Computed values of electron affinity and surface energy: films that contain potassium

Calculations with PBE in VASP 6.6.1 gave the electron affinity and surface energy shown here for 16 films that contain potassium.

\begin{tabular}{lrrrr}
\hline
crystal & crystal structure & film & electron affinity (eV) & surface energy (J/m²) \\
\hline
CsKSnCl6(110) & F-43m & 11.2 Å & 4.59 & 0.07 \\
KLaTi2O6(100) & I-42m & 8.3 Å & 3.69 & 0.79 \\
KSb(010) & P2\_1/c & 10.6 Å & 3.08 & 0.32 \\
KInS2(11-20) & R-3m & 5.9 Å & 2.91 & 0.33 \\
K2TaAgS4(010) & Fddd & 6.8 Å & 2.59 & 0.15 \\
K5Ca2Bi3(100) & I4/mmm & 11.3 Å & 2.56 & 0.29 \\
KBrO3(11-20) & R3m & 18.1 Å & 2.28 & 0.12 \\
KMgSb(100) & P4/nmm & 4.8 Å & 2.02 & 0.36 \\
KI(110) & CsCl type & 9.2 Å & 2.01 & 0.12 \\
KCaCO3F(11-20) & P-6m2 & 10.3 Å & 1.74 & 0.41 \\
KNaCl2(11-20) & R-3m & 8.5 Å & 1.70 & 0.24 \\
KNaTe(001) & Pnma & 9.4 Å & 1.69 & 0.26 \\
K2SiF6(110) & Fm-3m & 11.7 Å & 1.58 & 0.18 \\
K2NaAlAs2(010) & Ibam & 7.6 Å & 1.35 & 0.15 \\
KYF4(11-20) & R-3m & 8.1 Å & 1.24 & 0.34 \\
KF(001) & rock salt & 5.4 Å & 0.90 & 0.17 \\
\hline
\end{tabular}

- The highest surface energy in the table belongs to KLaTi2O6(100) (0.79 J/m²), the lowest surface energy to CsKSnCl6(110) (0.07 J/m²).
- A relation between electron affinity and surface energy cannot be made out from these values.
- Among the 3 crystals that contain oxygen, the surface energy averages 0.44 J/m². The other crystals average 0.23 J/m².